Each row of the table is one of 6 crystals that contain tantalum. The columns give the formation energy, maximum zone-centre phonon frequency without LO shift and minimum optical phonon frequency. These are results of PBE calculations in CP2K.

| crystal | formation energy (eV/atom) | max. phonon at Γ, no LO shift (cm⁻¹) | min. optical phonon at Γ (cm⁻¹) |
|---|---|---|---|
| TaGaC2 (P6_3mc) | 0.217 | 793.1 | 69 |
| TaNbSb2 (Imm2) | 0.008 | 224.9 | 101 |
| TaNbMo2 (Pmmm) | -0.090 | 247.4 | 151 |
| LaTaO4 (P-4m2) | -2.879 | 634.4 | -217 |
| BaTaO3 (cubic perovskite) | -2.924 | 508.0 | 128 |
| ScTaO4 (I-4m2) | -3.261 | 665.5 | 88 |

TaGaC2 has the highest formation energy, with 0.217 eV/atom. ScTaO4 has the lowest, with -3.261 eV/atom. In this table the formation energy and the minimum optical phonon frequency show no clear relation. Group the crystals by whether they contain oxygen. There are 3 that do, with a mean formation energy of -3.021 eV/atom. The others have a mean formation energy of 0.045 eV/atom. LaTaO4 and BaTaO3 have nearly the same formation energy: -2.879 eV/atom and -2.924 eV/atom. Their minimum optical phonon frequencies differ clearly: -217 cm⁻¹ and 128 cm⁻¹.

Check the phonon table for negative frequencies. Each one stands for an imaginary frequency. Their presence means that this form of the structure is not stable.